**Formation energy, density and mean nearest-neighbour distance across crystals that contain calcium**

For 11 crystals that contain calcium, we calculated the formation energy, density and mean nearest-neighbour distance with PBE+D3(BJ), using SIESTA 5.4.2, and collect the results here.

| crystal | formation energy (eV/atom) | density (g/cm³) | mean nearest-neighbour distance (Å) |
|---|---|---|---|
| CaLa4HgSe8 (I-4) | -1.85 | 6.509 | 2.94 |
| BaCaF4 (R-3m) | -4.05 | 4.150 | 2.44 |
| Ca2ZnF6 (Immm) | -3.48 | 3.763 | 2.25 |
| SrCaF4 (R-3m) | -4.12 | 3.736 | 2.40 |
| CaF2 (Pnma) | -4.25 | 3.476 | 2.32 |
| CaO (rock salt) | -3.25 | 3.377 | 2.40 |
| Ca2MgF6 (Immm) | -3.89 | 3.201 | 2.24 |
| CaF2 (P4/mmm) | -4.02 | 3.172 | 2.38 |
| Ca2BeF6 (Immm) | -3.48 | 3.126 | 1.99 |
| CaF2 (Pmc2_1) | -4.07 | 3.060 | 2.26 |
| CaF2 (rutile) | -4.19 | 2.718 | 2.25 |

Looking across the table, density and mean nearest-neighbour distance mostly move together, a higher density usually meaning a larger mean nearest-neighbour distance. Ca2ZnF6 runs against this trend: its density is higher than that of CaF2 (P4/mmm) (3.763 g/cm³ against 3.172 g/cm³), yet its mean nearest-neighbour distance, at 2.25 Å, is smaller than the 2.38 Å of CaF2 (P4/mmm). Of all entries, CaLa4HgSe8 has the largest mean nearest-neighbour distance, at 2.94 Å, and Ca2BeF6 the smallest, at 1.99 Å.